**Calculated shear modulus, transverse speed of sound and lattice parameter a for crystals of space group Pm-3m that contain fluorine**

Quantum ESPRESSO was used to calculate shear modulus, transverse speed of sound and lattice parameter a at the PBE level for 9 crystals of space group Pm-3m that contain fluorine, and the table reports the values obtained.

```json
[
  {"crystal": "CdPb3F8", "shear modulus (GPa)": 22, "transverse speed of sound (km/s)": 1.7, "a (Å)": 5.86},
  {"crystal": "Cd3PbF8", "shear modulus (GPa)": 22, "transverse speed of sound (km/s)": 1.8, "a (Å)": 5.61},
  {"crystal": "K4IF3", "shear modulus (GPa)": 10, "transverse speed of sound (km/s)": 2.0, "a (Å)": 6.19},
  {"crystal": "Na4Br3F", "shear modulus (GPa)": 13, "transverse speed of sound (km/s)": 2.1, "a (Å)": 5.83},
  {"crystal": "CsK3F4", "shear modulus (GPa)": 14, "transverse speed of sound (km/s)": 2.1, "a (Å)": 5.64},
  {"crystal": "CsNa3F4", "shear modulus (GPa)": 16, "transverse speed of sound (km/s)": 2.3, "a (Å)": 5.33},
  {"crystal": "CsLi3F4", "shear modulus (GPa)": 16, "transverse speed of sound (km/s)": 2.4, "a (Å)": 5.16},
  {"crystal": "Sr3CdF8", "shear modulus (GPa)": 26, "transverse speed of sound (km/s)": 2.4, "a (Å)": 5.77},
  {"crystal": "BaSr3F8", "shear modulus (GPa)": 29, "transverse speed of sound (km/s)": 2.6, "a (Å)": 5.97}
]
```

Transverse speed of sound and lattice parameter a do not follow each other in any evident way here. For the subset of 3 crystals that contain caesium, the average lattice parameter a is 5.38 Å. The complementary subset averages 5.87 Å.

Of all entries, K4IF3 has the largest lattice parameter a, 6.19 Å, and CsLi3F4 the smallest, 5.16 Å. In the series CsLi3F4 5.16 Å, CsNa3F4 5.33 Å, CsK3F4 5.64 Å, one element is replaced by the next one down its group at each step, and the lattice parameter a rises at every step.